**Volume per atom, maximum zone-centre phonon frequency without LO shift and formation energy of crystals that contain germanium**

The table lists volume per atom, maximum zone-centre phonon frequency without LO shift and formation energy for 16 crystals that contain germanium. All values were calculated with SevenNet-0 in SevenNet.

| crystal | structure | volume per atom (Å³) | max. phonon at Γ, no LO shift (cm⁻¹) | formation energy (eV/atom) |
|---|---|---|---|---|
| Ni8Si7Ge | Pm | 12.37 | 360 | -0.485 |
| NiPtSiGe | Pmn2_1 | 14.52 | 373 | -0.511 |
| Ge3SnSe4 | Cmmm | 24.22 | 150 | -0.253 |
| MgZnGe2O6 | R3 | 10.22 | 663 | -1.880 |
| PdGe | CsCl type | 16.01 | 59 | -0.342 |
| Na2CuGe2O6 | P2_1/c | 14.86 | 762 | -1.563 |
| TiGe2SnO6 | P4/mmm | 12.53 | 865 | -1.460 |
| La2AuSi3Ge3 | Amm2 | 21.91 | 356 | -0.430 |
| CaMgGe | half-Heusler | 26.16 | 209 | -0.485 |
| Hf2GeO6 | Immm | 10.41 | 666 | -2.665 |
| Cd2GeSnO6 | R3 | 12.71 | 596 | -1.462 |
| Zr2TiGe3O9 | Amm2 | 13.89 | 780 | -2.285 |
| HfNb2GeO8 | Cm | 15.03 | 859 | -2.523 |
| HfSi2GeO8 | Pm | 9.54 | 870 | -2.525 |
| BaGe2O5 | P-1 | 13.21 | 734 | -2.013 |
| Zn2Ge2Pb | I4/mmm | 20.96 | 154 | 0.090 |

The highest maximum zone-centre phonon frequency without LO shift belongs to HfSi2GeO8 (870 cm⁻¹), and the lowest maximum zone-centre phonon frequency without LO shift to PdGe (59 cm⁻¹). Maximum zone-centre phonon frequency without LO shift and formation energy run in opposite directions, as a rule. A higher maximum zone-centre phonon frequency without LO shift mostly comes with a lower formation energy. Compare TiGe2SnO6 with Hf2GeO6. The maximum zone-centre phonon frequency without LO shift is 865 cm⁻¹ for TiGe2SnO6 and 666 cm⁻¹ for Hf2GeO6. The formation energy is -1.460 eV/atom and -2.665 eV/atom. So TiGe2SnO6 has the higher maximum zone-centre phonon frequency without LO shift and yet the higher formation energy. The mean maximum zone-centre phonon frequency without LO shift is 755 cm⁻¹ for the 9 crystals that contain oxygen, and 237 cm⁻¹ for the rest.